This table gives mean nearest-neighbour distances for 17 crystals of four elements. They were computed in UPET at the PET-OMat-S level. The mean atomic mass is taken from the formula rather than from the calculations.

| crystal | structure | mean atomic mass (u) | mean nearest-neighbour distance (Å) |
|---|---|---|---|
| SrHfBi4Sb2 | P-4m2 | 168.2 | 3.28 |
| LiNd2AgBi4 | P-4m2 | 154.9 | 3.12 |
| Rb2InAuI6 | Fm-3m | 124.4 | 3.21 |
| CoPt5Si5Ge | Pm | 103.9 | 2.42 |
| Mg2Cd3Te4Se | Cm | 97.5 | 2.76 |
| NbPb2BiO6 | P4/mmm | 81.2 | 2.26 |
| Fe4Ni2PdPt | Pmm2 | 80.3 | 2.59 |
| YMn6Ge2Sn4 | P6/mmm | 79.9 | 2.66 |
| Zn4Te2SeS | C2/m | 78.5 | 2.66 |
| MgSnSbP | I2_12_12_1 | 73.9 | 2.65 |
| Pd2Ru2Si3Ge | Pm | 71.5 | 2.45 |
| MnFe2Co3Ni6 | Pmm2 | 58.0 | 2.48 |
| Ca2MgCuPd | Imm2 | 54.9 | 2.84 |
| ScMn2CuS4 | P4/mmm | 43.3 | 2.33 |
| SrYCoO4 | Cmcm | 42.8 | 2.04 |
| ZnCoSiO4 | Imma | 30.9 | 1.87 |
| Mg2CrSeO8 | Amm2 | 25.6 | 1.73 |

The mean nearest-neighbour distance is largest for SrHfBi4Sb2 (3.28 Å) and smallest for Mg2CrSeO8 (1.73 Å). Where the mean nearest-neighbour distance is larger, the mean atomic mass is mostly higher too.

Ca2MgCuPd and CoPt5Si5Ge go against this tendency. The mean nearest-neighbour distance of Ca2MgCuPd is larger (2.84 Å against 2.42 Å), yet its mean atomic mass is lower: 54.9 u against 103.9 u. The same holds for MgSnSbP and NbPb2BiO6: although the mean nearest-neighbour distance of MgSnSbP is larger, at 2.65 Å against 2.26 Å for NbPb2BiO6, the mean atomic mass of MgSnSbP is lower, at 73.9 u against 81.2 u.